### Results for crystals that contain palladium: density, formation energy and volume per atom

The following table holds density, formation energy and volume per atom of 18 crystals that contain palladium, as computed with mBEEF in VASP.

| crystal | structure | density (g/cm³) | formation energy (eV/atom) | volume per atom (Å³) |
|---|---|---|---|---|
| InPd3 | Cu3Au type | 11.4 | −0.468 | 15.8 |
| PdGe | zinc blende | 6.9 | −0.095 | 21.6 |
| BaSrZrPdO6 | F-43m | 6.4 | −2.669 | 13.4 |
| Mg7Pd3 | Im-3m | 4.1 | −0.505 | 19.6 |
| TaPd | P4/nmm | 14.9 | −0.388 | 16.0 |
| AgPd | Pmmn | 11.1 | −0.029 | 16.0 |
| Pd3Sn7 | Im-3m | 8.6 | −0.309 | 22.2 |
| Cr2Pd3Pt5 | Pm | 16.1 | −0.200 | 14.5 |
| ScPdAs | half-Heusler | 6.7 | −1.170 | 18.8 |
| Ba2ZrPdO6 | Fm-3m | 6.8 | −2.674 | 13.8 |
| In2Au2Pd | P-3m1 | 12.1 | −0.328 | 20.1 |
| Al3Pd2 | P-3m1 | 6.2 | −0.939 | 15.7 |
| In7Pd3 | Im-3m | 8.8 | −0.478 | 21.2 |
| ScPdSb | half-Heusler | 7.2 | −1.224 | 21.0 |
| Sr2ZrPdO6 | Fm-3m | 6.0 | −2.673 | 13.1 |
| PdGe | Pnma | 9.4 | −0.581 | 15.8 |
| Cu3Pd | P6_3/mmc | 10.1 | −0.104 | 12.3 |
| PdGe | NiAs type | 9.0 | −0.479 | 16.4 |

The table shows the formation energy mostly following the density: higher density, higher formation energy. Compare InPd3 with PdGe (zinc blende): the density of InPd3 is higher (11.4 g/cm³ against 6.9 g/cm³), and still its formation energy is lower, at −0.468 eV/atom against −0.095 eV/atom. The comparison of Ba2ZrPdO6 with Mg7Pd3 yields a further exception. Here Ba2ZrPdO6 shows the higher density, 6.8 g/cm³ against 4.1 g/cm³ for Mg7Pd3, and still its formation energy is lower, namely −2.674 eV/atom rather than −0.505 eV/atom. For the 3 entries that contain zirconium, the mean formation energy comes to −2.672 eV/atom. The other entries give −0.486 eV/atom.